Table: Debye temperature, elastic constant C13 and density for crystals of three elements

Below are 11 crystals of three elements with their Debye temperature, elastic constant C13 and density, as calculated in GPAW 26.7.0 with LDA.

| crystal | elastic Debye temperature (K) | C13 (GPa) | density (g/cm³) |
|---|---|---|---|
| AlGaS3 (R3c) | 462 | 63.32 | 3.723 |
| RbYS2 (R-3m) | 320 | 31.51 | 3.890 |
| Al3SbAs2 (I-4m2) | 346 | 51.90 | 4.019 |
| Al2SbAs (R3m) | 328 | 34.90 | 4.114 |
| GaAlAs2 (R3m) | 359 | 39.24 | 4.577 |
| Y4As2S3 (P-6m2) | 310 | 37.19 | 4.652 |
| MgHgS2 (P3m1) | 209 | 47.00 | 5.158 |
| CsBiS2 (R-3m) | 221 | 33.17 | 5.871 |
| Cd2TeSe (P3m1) | 173 | 36.59 | 6.026 |
| ScTaO4 (I-4m2) | 432 | 131.91 | 6.336 |
| ScInN2 (R-3m) | 610 | 113.17 | 6.785 |

Of all crystals in the table, ScInN2 has the highest Debye temperature (610 K) and Cd2TeSe the lowest Debye temperature (173 K). There is a rough trend that the elastic constant C13 is higher where the Debye temperature is higher. Al2SbAs and MgHgS2 do not follow this. The Debye temperature of Al2SbAs is higher (328 K versus 209 K), but its elastic constant C13 of 34.90 GPa is lower than the 47.00 GPa of MgHgS2. The same happens with RbYS2 and Cd2TeSe. Of the two, RbYS2 has the higher Debye temperature (320 K vs. 173 K), while its elastic constant C13 (31.51 GPa) is lower than that of Cd2TeSe (36.59 GPa).